### Net spin moment per atom, band gap and lattice parameter c calculated for crystals of space group Cmmm that contain fluorine

This table records the calculated net spin moment per atom, band gap and lattice parameter c for 7 crystals of space group Cmmm that contain fluorine. All calculations were done with PBE in Quantum ESPRESSO.

```
crystal	net moment per atom (μB)	band gap (eV)	c (Å)
MgCrF4	0.7	0.000	3.2784
CrCuF4	0.5	0.000	3.1048
FeCoF4	0.2	0.000	3.2326
FeNiF4	0.4	0.000	3.2082
VBiN2F2	0.2	0.000	3.3631
MnFeF4	0.2	0.307	3.3398
FeSnF4	0.7	0.351	3.5378
```

The lattice parameter c ranged from 3.1048 Å for CrCuF4 to 3.5378 Å for FeSnF4, so these two crystals had the smallest and the largest lattice parameter c in the set. The band gap and the lattice parameter c mostly rose together: crystals with a larger band gap generally showed a larger lattice parameter c. The tendency did not hold for MnFeF4 and VBiN2F2. Although the band gap of MnFeF4 was larger (0.307 eV, compared with 0.000 eV), its lattice parameter c came out smaller (3.3398 Å, compared with 3.3631 Å).